### Computed volume per atom and density for crystals of two elements

Calculations with PBE+D3 in CP2K provided the volume per atom and density of the 9 crystals of two elements listed here. Only the chemical formula is needed for the mean atomic mass, so it is not a result of the calculations.

| crystal | structure | mean atomic mass (u) | volume per atom (Å³) | density (g/cm³) |
|---|---|---|---|---|
| CsBi2 | cubic Laves | 184 | 39.27 | 7.76 |
| LuTe | rock salt | 151 | 27.17 | 9.25 |
| Cs3Sb | P6_3/mmc | 130 | 57.55 | 3.75 |
| TeSe2 | C2 | 95 | 27.84 | 5.68 |
| LiI | rock salt | 67 | 26.48 | 4.20 |
| GeO2 | I4_1/amd | 35 | 10.89 | 5.32 |
| Li2Se | antifluorite | 31 | 17.03 | 3.02 |
| SO2 | Pmc2_1 | 21 | 15.01 | 2.36 |
| SiC | R-3m | 20 | 10.96 | 3.04 |

Among these crystals, the volume per atom is largest for Cs3Sb, at 57.55 Å³, and smallest for GeO2, at 10.89 Å³. The volume per atom and the mean atomic mass tend to rise together: a larger volume per atom usually comes with a higher mean atomic mass. SO2 and GeO2 run against this tendency. The volume per atom is 15.01 Å³ for SO2 and 10.89 Å³ for GeO2, but the mean atomic mass of SO2, 21 u, is lower than that of GeO2, 35 u.